# Band gap, density and volume per atom for a set of crystals that contain calcium

The table lists the band gap, density and volume per atom of 11 crystals that contain calcium, calculated with r2SCAN in VASP. The mean atomic mass column is obtained from composition alone, not from the calculations.

| crystal | structure | mean atomic mass (u) | band gap (eV) | density (g/cm³) | volume per atom (Å³) |
|---|---|---|---|---|---|
| CaNi2Ge2 | I4/mmm | 60.5 | 0.000 | 6.128 | 16.41 |
| CaMgH4 | P4/mmm | 11.4 | 0.000 | 1.750 | 10.82 |
| Ca2Cu | Pnma | 47.9 | 0.000 | 2.751 | 28.91 |
| Ca2PdO3 | Immm | 39.1 | 0.453 | 4.915 | 13.21 |
| CaY2Se4 | P2/m | 76.3 | 1.553 | 4.447 | 28.48 |
| CaS2 | I4/mmm | 34.7 | 1.554 | 2.376 | 24.28 |
| CaTe | rock salt | 83.8 | 1.964 | 4.269 | 32.61 |
| Ca4PdO6 | R-3c | 33.0 | 2.194 | 4.300 | 12.73 |
| CaZrO3 | Imma | 35.9 | 4.194 | 4.530 | 13.15 |
| BaCaGe2H4O8 | I-4 | 28.4 | 4.839 | 4.102 | 11.50 |
| CaHf2O5 | Cmcm | 59.6 | 5.387 | 6.886 | 14.38 |

CaTe has the largest volume per atom in the table (32.61 Å³), and CaMgH4 has the smallest volume per atom (10.82 Å³). A higher mean atomic mass is mostly accompanied by a larger volume per atom. CaNi2Ge2 deviates from this trend: its mean atomic mass (60.5 u) exceeds that of Ca2Cu (47.9 u), yet its volume per atom (16.41 Å³) is smaller than that of Ca2Cu (28.91 Å³). The 5 crystals that contain oxygen have a mean volume per atom of 12.99 Å³, against 23.59 Å³ for the remainder.